### Defect formation energy and density of states near the Fermi level for point defects in crystals that contain sulfur

Set: 11 point defects in crystals that contain sulfur. Quantities: defect formation energy and density of states near the Fermi level. Source: rev-vdW-DF2 calculations in Quantum ESPRESSO 7.5.

| crystal | crystal structure | defect | defect formation energy (eV) | DOS within 0.4 eV of the Fermi level (states/eV per atom) |
|---|---|---|---|---|
| TaMoS4 | P-6m2 | Mo vacancy, cell of 23 atoms | 6.6 | 0.7 |
| ZrWSeS3 | P3m1 | W vacancy, cell of 23 atoms | 5.4 | 0.5 |
| Nb2WMoS8 | Pmm2 | Mo-on-S antisite (site 4 of 4), cell of 24 atoms | 3.8 | 0.5 |
| Pt2TeSeS2 | P3m1 | Pt interstitial, cell of 25 atoms | 2.0 | 0.3 |
| TiMoS4 | P-6m2 | S vacancy (next to 3 Mo), cell of 23 atoms | 3.5 | 0.3 |
| TaMoSeS3 | P3m1 | Mo-on-Ta antisite, cell of 24 atoms | 0.5 | 0.3 |
| TiMoSeS3 | P3m1 | Se-on-S antisite (site 1 of 6), cell of 36 atoms | 0.5 | 0.3 |
| Pt3Se4S2 | C2/m | Pt-on-S antisite, cell of 27 atoms | 0.9 | 0.2 |
| Ta2PdS6 | C2/m | Pd interstitial, cell of 28 atoms | 0.1 | 0.2 |
| TiMo3Se4S4 | Pmm2 | Se vacancy (next to 1 Mo and 2 Ti), cell of 23 atoms | 1.7 | 0.2 |
| Pt4TeSe3S4 | Cm | S-on-Se antisite (site 3 of 3), cell of 24 atoms | -0.1 | 0.2 |

A higher density of states near the Fermi level usually goes with a higher defect formation energy in this table. The trend fails for the Mo-on-Ta antisite in TaMoSeS3 against the Se vacancy in TiMo3Se4S4. Density of states near the Fermi level: 0.3 states/eV per atom and 0.2 states/eV per atom. Defect formation energy: 0.5 eV and 1.7 eV. The defect formation energy of the Mo-on-Ta antisite in TaMoSeS3 is lower despite the higher density of states near the Fermi level. The defect formation energy is highest for the Mo vacancy in TaMoS4 and lowest for the S-on-Se antisite in Pt4TeSe3S4. The two values are 6.6 eV and -0.1 eV.

Each defect is neutral. Its energy counts atoms as exchanged with the pure elements.